## Surface energy relative to the bulk and H2 and band gap of films with (010) faces from calculation

Using VASP with r2SCAN, the surface energy relative to the bulk and H2 and band gap were calculated for 7 films with (010) faces, and the table below presents them side by side.

```
crystal        crystal structure              film  surface energy against bulk and H2 (J/m²)  band gap (eV)
SiSn(010)                   Imm2   7.4 Å, H-capped                                      0.225          1.193
SiGe(010)                     Cm   5.9 Å, H-capped                                      0.230          1.658
SiGe5(010)                  Imm2  12.1 Å, H-capped                                      0.344          1.072
Si3Ge(010)                Pmc2_1  20.1 Å, H-capped                                      0.226          0.769
Si5Sn(010)                  Imm2  11.9 Å, H-capped                                      0.147          0.819
Si2Ge3Sn(010)               Imm2  18.2 Å, H-capped                                      0.242          0.712
Si4GeSn(010)                Imm2  18.0 Å, H-capped                                      0.152          0.596
```

Knowing the surface energy relative to the bulk and H2 of a crystal in this table tells us little about its band gap, since the two are not related in any evident way. SiGe5(010) stands out with a surface energy relative to the bulk and H2 of 0.344 J/m², the highest in the table, while the surface energy relative to the bulk and H2 of Si5Sn(010), at 0.147 J/m², is the lowest. Although SiGe(010) and Si3Ge(010) hardly differ in surface energy relative to the bulk and H2 (0.230 J/m² and 0.226 J/m²), they are clearly apart in band gap, the values being 1.658 eV for SiGe(010) and 0.769 eV for Si3Ge(010). A mean surface energy relative to the bulk and H2 of 0.192 J/m² is found for the 4 crystals that contain tin, against 0.267 J/m² for all the rest.